A look at point defects in crystals that contain aluminium through their maximum gap near the Fermi level and substitution energy

None of the numbers in this table were measured. They are the maximum gap near the Fermi level and substitution energy of 15 point defects in crystals that contain aluminium, computed with PBEsol in VASP.

```
crystal,crystal structure,defect,max. gap near the Fermi level (eV),substitution energy (eV)
AlN,wurtzite,"In-doped, cell of 36 atoms",3.60,3.50
AlGaO3,R32,"Ce-doped, cell of 40 atoms",3.40,1.91
TaAlO4,C2/m,"N-doped, cell of 36 atoms",2.84,5.06
Al2CS,P3m1,"Si-doped, cell of 36 atoms",1.59,2.21
V2AlAuO7,C2,"W-doped, cell of 33 atoms",1.50,1.80
Al4GaP5,R3m,"As-doped, cell of 30 atoms",1.36,0.30
GaAlP2,I-42d,"Si-doped, cell of 32 atoms",1.19,1.50
Al5In3P8,Cm,"Hg-doped, cell of 32 atoms",1.13,2.13
Al4As3P,Pmm2,"Cd-doped, cell of 32 atoms",1.06,1.61
AlAs,wurtzite,"Ge-doped, cell of 48 atoms",1.01,1.64
Al2Ga3As5,R3m,"P-doped, cell of 40 atoms",0.85,-0.15
AlGa5As4P2,Pmm2,"Ge-doped, cell of 24 atoms",0.57,1.40
Al2GaSb3,I-4m2,"Se-doped, cell of 30 atoms",0.54,-0.11
Sc3Al2N5,C2/m,"Y-doped, cell of 30 atoms",0.47,1.20
AlFeBi2O6,R3,"Pb-doped, cell of 40 atoms",0.37,0.79
```

The substitution energy ranges from -0.15 eV for P-doped Al2Ga3As5 up to 5.06 eV for N-doped TaAlO4. There is a general tendency in the table for a higher substitution energy to go along with a larger maximum gap near the Fermi level.

One exception is Ge-doped AlAs. Its substitution energy of 1.64 eV is higher than the 0.30 eV of As-doped Al4GaP5, but its maximum gap near the Fermi level, at 1.01 eV, is smaller than that of As-doped Al4GaP5, at 1.36 eV. The 6 crystals that contain gallium have a mean substitution energy of 0.81 eV, while the rest average 2.22 eV. These defects carry no charge, and their energies are calculated for atoms exchanged with the pure elements.